Computed volume per atom and density for crystals of space group Fmm2

We calculated the volume per atom and density of 14 crystals of space group Fmm2. The method was PBEsol. The calculations ran in VASP. Note the difference between the columns. The mean atomic mass follows from the formula, not from the calculations.

```
crystal       volume per atom (Å³)  mean atomic mass (u)  density (g/cm³)
Sc4AlGaIn2N8                11.040                  38.6            5.812
ScAl3Ga4P8                  20.891                  40.8            3.242
Sc3AlGa4P8                  22.076                  43.0            3.237
Al3Cu2Rh                    13.646                  51.8            6.306
Nb4CN3                      10.773                  53.2            8.201
BaZrHfSnO6                  14.379                  62.2            7.180
Al2NiCu2Rh3                 12.687                  68.6            8.973
Fe4Co6NiPt                  11.125                  69.2           10.333
Hf3Nb5N8                    10.743                  69.5           10.743
ZnCu2PbSe2S2                21.773                  77.7            5.927
Mg2Hg2SeS3                  24.761                  78.1            5.239
ZrHf6TaN8                   11.261                  90.9           13.412
W8SiCN6                     10.752                  99.7           15.394
Pb2Se3S                     25.384                 113.9            7.451
```

As a rule, a higher density goes with a smaller volume per atom in this table. Not every pair follows the trend. For Pb2Se3S, the density is 7.451 g/cm³ and the volume per atom is 25.384 Å³. For Sc4AlGaIn2N8, they are 5.812 g/cm³ and 11.040 Å³. So Pb2Se3S has the higher density but the larger volume per atom.

The higher density of Pb2Se3S comes from its heavier atoms. On average they weigh 113.9 u, against 38.6 u in Sc4AlGaIn2N8. This outweighs the larger volume per atom of Pb2Se3S. Averaged over the 3 crystals that contain selenium, the volume per atom is 23.973 Å³. Averaged over the others, it is 13.579 Å³. The volume per atom ranges from 10.743 Å³ for Hf3Nb5N8 to 25.384 Å³ for Pb2Se3S. Sc4AlGaIn2N8 and ZnCu2PbSe2S2 have nearly the same density: 5.812 g/cm³ and 5.927 g/cm³. Their volumes per atom differ clearly: 11.040 Å³ and 21.773 Å³.